# Point defects in crystals that contain sulfur: distance to the site's neighbours and substitution energy

Calculations with PET-OMat-S in UPET 0.3.1 gave the distance to the site's neighbours and substitution energy shown here. The table contains 12 point defects in crystals that contain sulfur.

| crystal | crystal structure | defect | mean distance to neighbours (Å) | substitution energy (eV) |
|---|---|---|---|---|
| Ti2CuS4 | spinel | Zn-doped, cell of 28 atoms | 2.309 | -0.3 |
| TaS2 | – | I-doped, sheet, cell of 36 atoms | 2.904 | 0.5 |
| NaNbS2 | P6_3/mmc | Mg-doped, cell of 32 atoms | 2.695 | 0.7 |
| Zn6TeS5 | Cm | Ga-doped, cell of 24 atoms | 2.491 | 1.2 |
| CdS | wurtzite | Au-doped, cell of 36 atoms | 2.698 | 1.9 |
| Mg4TeS3 | Pm | Sb-doped, cell of 32 atoms | 2.782 | 2.0 |
| Mg2Pb4Se3S3 | Cm | Sb-doped, cell of 24 atoms | 3.075 | 2.1 |
| Nb3S4 | P6_3/m | Te-doped, cell of 28 atoms | 2.783 | 2.2 |
| ZnAlPS | R3m | B-doped, cell of 64 atoms | 2.031 | 2.5 |
| Sr2SeS | P4/mmm | P-doped, cell of 32 atoms | 3.003 | 2.6 |
| AlCuS2 | I-42d | Pb-doped, cell of 32 atoms | 2.701 | 2.8 |
| Mg2SeS | F-43m | P-doped, cell of 32 atoms | 2.478 | 2.8 |

Among the crystals, 3 contain selenium. Their mean substitution energy is 2.5 eV, against 1.5 eV for the rest. In this table, the distance to the site's neighbours does not follow the substitution energy in any clear way.